Computed mean nearest-neighbour distance and density of selected crystals that contain oxygen

Calculations with SevenNet-0 in SevenNet supplied the mean nearest-neighbour distance and density shown below for 14 crystals that contain oxygen. Unlike the other columns, the mean atomic mass comes from the formula rather than from the calculations.

| crystal | structure | mean atomic mass (u) | mean nearest-neighbour distance (Å) | density (g/cm³) |
|---|---|---|---|---|
| SiO2 | I-4 | 20.0 | 1.623 | 2.0 |
| MgSiO3 | R-3 | 20.1 | 1.827 | 3.7 |
| FeSO4F | C2/c | 24.4 | 1.621 | 3.3 |
| CaTiSiO5 | C2/c | 24.5 | 1.787 | 3.4 |
| Si2SnO6 | C2/c | 30.1 | 1.675 | 4.0 |
| FeRuO3 | R3m | 41.0 | 1.922 | 5.4 |
| Sr2ZrTiO6 | I4/m | 41.0 | 2.126 | 5.1 |
| ZrHfGeO6 | P3m1 | 48.7 | 2.091 | 7.6 |
| ZrHfGeSnO8 | I-4 | 49.1 | 1.948 | 7.2 |
| LiAgPdO2 | Imm2 | 50.6 | 2.083 | 6.6 |
| ZrHfO4 | Pmmn | 55.6 | 2.079 | 8.0 |
| Sr2IrO4 | I4/mmm | 61.6 | 2.139 | 7.2 |
| MnPtO2 | R-3m | 70.5 | 2.021 | 9.7 |
| Au5HgSbO6 | P-31c | 107.9 | 2.140 | 11.7 |

In this table the highest density belongs to Au5HgSbO6 (11.7 g/cm³) and the lowest to SiO2 (2.0 g/cm³). There is a general tendency for the mean atomic mass to be higher in crystals with a higher density. The tendency does not hold for ZrHfGeO6 and LiAgPdO2. With a density of 7.6 g/cm³, ZrHfGeO6 exceeds LiAgPdO2 (6.6 g/cm³), while its mean atomic mass of 48.7 u is lower than the 50.6 u of LiAgPdO2. Density equals mean atomic mass divided by volume per atom. For LiAgPdO2 the volume per atom is 12.76 Å³, against 10.58 Å³ for ZrHfGeO6, and this is enough to make LiAgPdO2 the less dense crystal even though its atoms are heavier. The 4 crystals that contain silicon have a mean density of 3.3 g/cm³, against 7.2 g/cm³ for the others.